# Computed degree of spin polarisation near the Fermi level and net spin moment per atom for selected crystals of space group R-3m that contain copper

In the table, 9 crystals of space group R-3m that contain copper appear with their degree of spin polarisation near the Fermi level and net spin moment per atom. Each value was calculated with PBE in Quantum ESPRESSO.

```
crystal    degree of spin polarisation (%)  net moment per atom (μB)
MnCuSe2                               93.7                     1.002
Co3Ni3Cu2                             76.0                     0.863
Ni3Cu                                 73.2                     0.427
Co3Cu                                 69.5                     1.247
Co2NiCu                               68.9                     1.006
Al2Co3Cu3                             61.4                     0.499
ZrCuN2                                39.2                     0.175
MnCu                                  31.8                     1.379
Ni2Cu5                                21.0                     0.072
```

Reading down the column, we found the highest degree of spin polarisation near the Fermi level for MnCuSe2 (93.7 %) and the lowest degree of spin polarisation near the Fermi level for Ni2Cu5 (21.0 %). We found no clear connection between degree of spin polarisation near the Fermi level and net spin moment per atom among these crystals.